Using GPAW 26.7.0 with HSE06@PBE, I obtained band gap and electron affinity for 15 films that contain aluminium. These are listed in the table. I took the crystal structures from a previous relaxation with PBE.

```
crystal,crystal structure,film,band gap (eV),electron affinity (eV)
KAlF4(100),I-4m2,18.3 Å,8.28,2.458
Al2GaAs2P(010),Cm,8.0 Å,1.92,3.860
AlN(0001),P6_3/mmc,6.3 Å,4.38,1.932
GaAlN2(100),Pca2_1,11.0 Å,3.30,3.228
Al4Ga6Bi5Sb5(11-20),–,"9 Å, Bi at the surface",1.01,3.472
LaAlO3(100),I4/mcm,5.4 Å,5.32,1.507
Al3Ga2As3P2(100),Imm2,6.0 Å,1.01,4.776
LiAlO2(001),P4_12_12,7.9 Å,5.40,2.226
Al2CS(11-20),P3m1,6.9 Å,2.41,3.025
AlP(110),zinc blende,3.9 Å,3.11,3.450
Al2SeS(100),Pmn2_1,9.4 Å,1.73,3.881
Li3Al2GaO6(10-10),P31m,9.3 Å,3.70,3.535
YAl3N4(100),C2/m,14.8 Å,2.21,2.222
AlGa2SbAs2(100),Imm2,8.4 Å,1.32,3.814
AlGaInAs3(010),Cm,4.2 Å,2.46,3.269
```

A pair with similar electron affinity but distinct band gap is LiAlO2(001) (2.226 eV, 5.40 eV) and YAl3N4(100) (2.222 eV, 2.21 eV). On the whole, a larger electron affinity goes with a smaller band gap in this table. This does not hold for Li3Al2GaO6(10-10) and YAl3N4(100). Although Li3Al2GaO6(10-10) has the larger electron affinity (3.535 eV against 2.222 eV), its band gap of 3.70 eV is larger than that of YAl3N4(100), 2.21 eV. The 3 crystals that contain oxygen have a mean band gap of 4.81 eV. The others have a mean of 2.76 eV.